Using PBEsol as implemented in the unnamed plane-wave code, the density and mean nearest-neighbour distance were calculated for 15 crystals of space group R3m. The results are shown below. No calculation is needed for the mean atomic mass, which is determined by the formula alone.

<table>
<tr><th>crystal</th><th>density (g/cm³)</th><th>mean atomic mass (u)</th><th>mean nearest-neighbour distance (Å)</th></tr>
<tr><td>CuScO2</td><td>4.739</td><td>35</td><td>1.97</td></tr>
<tr><td>Ga5SbAsP3</td><td>4.774</td><td>64</td><td>2.40</td></tr>
<tr><td>Mn2TeSe</td><td>4.862</td><td>79</td><td>2.55</td></tr>
<tr><td>Cd5TeSeS3</td><td>5.299</td><td>86</td><td>2.57</td></tr>
<tr><td>RbNbO3</td><td>5.600</td><td>45</td><td>2.07</td></tr>
<tr><td>CdSe</td><td>5.649</td><td>96</td><td>2.63</td></tr>
<tr><td>ZnO</td><td>5.740</td><td>41</td><td>1.97</td></tr>
<tr><td>Ga3B2Sb5</td><td>5.803</td><td>84</td><td>2.43</td></tr>
<tr><td>Y2AlGaN4</td><td>5.921</td><td>41</td><td>2.23</td></tr>
<tr><td>Ga2O3</td><td>6.068</td><td>37</td><td>1.94</td></tr>
<tr><td>Li4MgHg2Ge</td><td>6.370</td><td>66</td><td>2.75</td></tr>
<tr><td>BaZnGaPt</td><td>8.166</td><td>117</td><td>2.73</td></tr>
<tr><td>CuAgPdSn</td><td>10.336</td><td>99</td><td>2.65</td></tr>
<tr><td>TaNb3Co8</td><td>10.542</td><td>78</td><td>2.47</td></tr>
<tr><td>Ta2Co7Mo4</td><td>11.778</td><td>89</td><td>2.45</td></tr>
</table>

On the whole, a higher mean atomic mass goes with a larger mean nearest-neighbour distance in this table. A case that runs against it is Ta2Co7Mo4, whose mean atomic mass of 89 u exceeds the 66 u of Li4MgHg2Ge, while its mean nearest-neighbour distance of 2.45 Å is smaller than the value for Li4MgHg2Ge, 2.75 Å. Of the crystals in the table, Li4MgHg2Ge has the largest mean nearest-neighbour distance, 2.75 Å, and Ga2O3 the smallest, 1.94 Å.